## Elastic constant C11, elastic constant C44 and mean nearest-neighbour distance for a set of crystals that contain lead

Below are the elastic constant C11, elastic constant C44 and mean nearest-neighbour distance of 19 crystals that contain lead. All values come from SevenNet-l3i5 calculations run in SevenNet.

| crystal | structure | C11 (GPa) | C44 (GPa) | mean nearest-neighbour distance (Å) |
|---|---|---|---|---|
| Si3Pb4C | P3m1 | 70.8 | 7.5 | 2.506 |
| Ge3Pb | P3m1 | 65.6 | 12.4 | 2.579 |
| IrPb | P6/mmm | 195.8 | 16.6 | 2.857 |
| Sr2SnPbO6 | P4/mmm | 233.8 | 29.5 | 2.244 |
| TiMnPb2O6 | P4/mmm | 235.5 | 82.0 | 2.121 |
| MgPbSeS | P4/mmm | 94.9 | 21.9 | 2.885 |
| BaPbO3 | cubic perovskite | 198.4 | 53.6 | 2.359 |
| ZnPbSe2 | R-3m | 65.2 | 16.1 | 2.818 |
| ErZnPb | half-Heusler | 106.4 | 12.7 | 2.877 |
| Si3Pb3N8 | R3 | 187.3 | 40.0 | 1.851 |
| SiGePb2O8 | I-4 | 214.1 | 17.2 | 1.817 |
| MgCdPb2As4 | I-4 | 60.6 | 15.2 | 2.693 |
| HfTiPb2O6 | Fm-3m | 291.6 | 42.5 | 2.169 |
| Sr3PbO | Pm-3m | 58.0 | 20.3 | 2.826 |
| CdFeIrPb | P4mm | 140.9 | 18.6 | 2.788 |
| SnPbSeO2 | P4/mmm | 185.8 | 17.4 | 2.385 |
| MnAlPb | P4/nmm | 115.7 | 23.0 | 2.629 |
| MgPbSb4O12 | P-31m | 225.1 | 38.7 | 2.060 |
| MgPbSeS | R3m | 85.2 | 30.4 | 2.784 |

There is a tendency for a larger mean nearest-neighbour distance to come with a lower elastic constant C11, with some exceptions. One exception is IrPb compared with Si3Pb4C: IrPb has the larger mean nearest-neighbour distance of the two (2.857 Å against 2.506 Å), yet its elastic constant C11 is higher (195.8 GPa against 70.8 GPa). IrPb and MgPbSeS (P4/mmm) have nearly the same mean nearest-neighbour distance (2.857 Å and 2.885 Å), but clearly different elastic constants C11: 195.8 GPa for IrPb and 94.9 GPa for MgPbSeS (P4/mmm). Looking at the elastic constant C11, HfTiPb2O6 comes out on top with 291.6 GPa, and Sr3PbO comes last with 58.0 GPa.

These results do not tell us which of the crystals can be made. Some of them exist only on paper.